Crystals of space group P6_3mc: band gaps

We start from a table of 13 crystals of space group P6_3mc. The columns give the band gaps, which were obtained from LAK calculations run in VASP. Keep in mind that the geometries come from an earlier relaxation with PBEsol. The mean atomic mass needs no calculation of the electronic structure. The formula is enough to give it.

| crystal | mean atomic mass (u) | band gap (eV) |
|---|---|---|
| TiC | 29.9 | 0.38 |
| ZrSiO4 | 30.6 | 4.97 |
| Ca2GeO4 | 31.0 | 3.45 |
| GeSiC2 | 31.2 | 3.11 |
| LiAlPBr | 36.2 | 0.00 |
| ZnO | 40.7 | 1.42 |
| Al3As2P | 43.6 | 2.29 |
| NbGaC2 | 46.7 | 0.44 |
| ZrC | 51.6 | 1.04 |
| TaSiC2 | 58.3 | 0.00 |
| MgTe | 76.0 | 3.42 |
| In3As2P | 87.5 | 0.89 |
| ZnTe | 96.5 | 2.18 |

Among the crystals, 3 contain oxygen. Their band gap averages 3.28 eV, and that of the other crystals averages 1.38 eV. Comparing mean atomic mass with band gap, we find no clear relation between the two in this table.